A look at density, lattice parameter a, Poisson's ratio and Debye temperature in crystals with the rock-salt structure that contain nitrogen

None of the numbers below were measured. The density, lattice parameter a, Poisson's ratio and Debye temperature of these 6 crystals with the rock-salt structure that contain nitrogen were calculated with SevenNet-0 in SevenNet.

| crystal | density (g/cm³) | a (Å) | Poisson's ratio | elastic Debye temperature (K) |
|---|---|---|---|---|
| TiN | 5.342 | 4.253 | 0.29 | 811.9 |
| GaN | 7.106 | 4.278 | 0.32 | 580.1 |
| ScN | 4.263 | 4.512 | 0.26 | 711.5 |
| HfN | 13.688 | 4.537 | 0.35 | 385.1 |
| ZrN | 7.107 | 4.616 | 0.33 | 548.4 |
| InN | 8.184 | 4.711 | 0.32 | 408.2 |

Of all the crystals here, TiN has the highest Debye temperature (811.9 K) and HfN the lowest (385.1 K). Look down the table and a trend appears: crystals whose Debye temperature is higher usually have a density that is lower. TiN and ScN go against this trend. TiN has the higher Debye temperature (811.9 K against 711.5 K), yet its density is higher, at 5.342 g/cm³ against 4.263 g/cm³. The series TiN 811.9 K, ZrN 548.4 K, HfN 385.1 K changes just one element, moving down a group, and the Debye temperature decreases at every step.